For 7 crystals that contain thulium, the formation energy and net spin moment per atom outside the frozen 4f shells were calculated with PBE+U using VASP and are given below. Mean atomic masses are obtained from the chemical formula, not from the calculations.

```
crystal	mean atomic mass (u)	formation energy (eV/atom)	net moment per atom, without frozen 4f (μB)
TmFeO3 (Cc)	55	-2.921	0.00
TmVO3 (Pnma)	54	-3.323	0.00
BaTmCo4O7 (Cc)	50	-2.138	0.08
Li2TmNiO4 (P3_121)	38	-2.256	0.12
CsTmCrO4 (Imm2)	60	-2.642	0.29
TmV3CdO8 (Cc)	43	-2.640	0.31
EuTmHg2Sn (P4_2/mnm)	168	-0.432	1.41
```

Of the crystals listed, EuTmHg2Sn has the highest formation energy (−0.432 eV/atom) and TmVO3 the lowest (−3.323 eV/atom). Crystals with a higher formation energy mostly have a larger net spin moment per atom outside the frozen 4f shells as well. The tendency fails for BaTmCo4O7 and CsTmCrO4. Although BaTmCo4O7 has the higher formation energy, −2.138 eV/atom against −2.642 eV/atom, its net spin moment per atom outside the frozen 4f shells of 0.08 μB is smaller than the 0.29 μB of CsTmCrO4.

Whether every crystal listed here can be synthesized is not established by these calculations. Some are known only as hypothetical structures.